The 11 crystals of three elements in the table below were treated with optB88-vdW in VASP 6.6.1, and their calculated volume per atom and Young's modulus are listed.

```
crystal     structure  volume per atom (Å³)  Young's modulus (GPa)
LiMgBi   half-Heusler                  26.4                     54
Ba3PbO          Pm-3m                  33.4                     66
Pb2TeSe          R-3m                  32.3                     67
Pb3SeS2         P-3m1                  27.7                     78
Sr3PbO          Pm-3m                  27.5                     88
Ca3PbO          Pm-3m                  22.5                    112
Al2CoNi       Heusler                  11.8                    159
TaNiSi   half-Heusler                  15.2                    181
TaNbW2        Heusler                  17.0                    217
NbAlRu2       Heusler                  14.8                    295
TaAlRu2       Heusler                  14.8                    329
```

Broadly speaking, the volume per atom and the Young's modulus move in opposite directions: where the former is larger, the latter is usually lower. The comparison of Pb2TeSe with LiMgBi runs counter to this trend. Although Pb2TeSe has the larger volume per atom of the two (32.3 Å³ against 26.4 Å³), its Young's modulus is higher (67 GPa against 54 GPa).